**Calculated values of minimum direct gaps for a set of crystals that contain aluminium**

We ran BLYP calculations in SIESTA for 9 crystals that contain aluminium, and the table shows the resulting minimum direct gaps. Structure relaxation was done in an earlier step, using r2SCAN. Keep in mind that the mean atomic mass comes from the chemical formula, not from the calculations.

```
crystal       structure  mean atomic mass (u)  minimum direct gap (eV)
GaAlAs2             R3m                  61.6                     1.01
Ba2TaAlO6         Fm-3m                  57.9                     3.63
Al3GaIn4N8         P3m1                  45.1                     0.75
LaAlO3             R-3c                  42.8                     4.06
Al2AsP             P3m1                  40.0                     2.42
YSc2AlO6            R32                  30.2                     3.65
Sc4Al3N7           R-3m                  25.6                     1.64
AlN         zinc blende                  20.5                     4.73
AlN            wurtzite                  20.5                     4.72
```

On the whole, minimum direct gap and mean atomic mass move in opposite directions here: a larger minimum direct gap usually comes with a lower mean atomic mass. The trend does not hold for LaAlO3 and Sc4Al3N7. LaAlO3 has a larger minimum direct gap than Sc4Al3N7 (4.06 eV and 1.64 eV). Its mean atomic mass of 42.8 u is still higher than the 25.6 u of Sc4Al3N7.